Runs in CP2K 2026.2 with LDA gave the band gap, formation energy and volume per atom of the 7 crystals of space group R-3m listed in the table.

| crystal | band gap (eV) | formation energy (eV/atom) | volume per atom (Å³) |
|---|---|---|---|
| CdSnF4 | 1.94 | -2.288 | 14.1 |
| Cs2CdS2O6 | 3.29 | -1.760 | 16.7 |
| MgCdSe2 | 0.35 | -0.813 | 21.2 |
| In2S3 | 0.23 | -0.688 | 21.2 |
| In2Se3 | 0.00 | -0.499 | 24.0 |
| In2Te3 | 0.00 | -0.285 | 29.3 |
| Bi2Te2Se | 0.00 | -0.265 | 31.2 |

In most cases, a crystal with a higher formation energy showed a smaller band gap. Cs2CdS2O6 and CdSnF4 were one exception. Although Cs2CdS2O6 had the higher formation energy (-1.760 eV/atom, against -2.288 eV/atom for CdSnF4), its band gap of 3.29 eV was larger than the 1.94 eV of CdSnF4.